Results for crystals of space group P-6m2 that contain cobalt: net spin moment per atom, volume per atom and formation energy

For 10 crystals of space group P-6m2 that contain cobalt, the net spin moment per atom, volume per atom and formation energy were calculated with PBE using VASP, and the results are gathered in the following table. Unlike the other columns, the mean atomic mass is not calculated but simply follows from the formula of each crystal.

```
crystal     net moment per atom (μB)  mean atomic mass (u)  volume per atom (Å³)  formation energy (eV/atom)
VCo3Rh3As4                      0.45                 76.01                  14.1                       -0.28
Sr5InCo5                        0.60                 77.05                  25.9                        0.11
Cr3Co3Bi2                       0.37                 93.84                  15.3                        0.48
InCo4Bi                         0.68                 93.26                  14.8                        0.41
Co7Si4                          0.20                 47.72                  11.3                       -0.36
BaCo6As4                        0.01                 71.87                  14.2                       -0.22
CdCo6P4                         0.00                 53.63                  11.6                       -0.48
ScCo3Rh3P4                      0.00                 59.49                  12.8                       -0.79
SrCo6As4                        0.04                 67.36                  13.8                       -0.32
CaCo6As4                        0.04                 63.03                  13.4                       -0.39
```

On the whole, crystals with a larger net spin moment per atom also tend to have a higher formation energy, although the tendency is not without exceptions. Co7Si4 runs against this tendency: its net spin moment per atom of 0.20 μB is larger than that of BaCo6As4 (0.01 μB), yet its formation energy, -0.36 eV/atom, is lower than the -0.22 eV/atom found for BaCo6As4.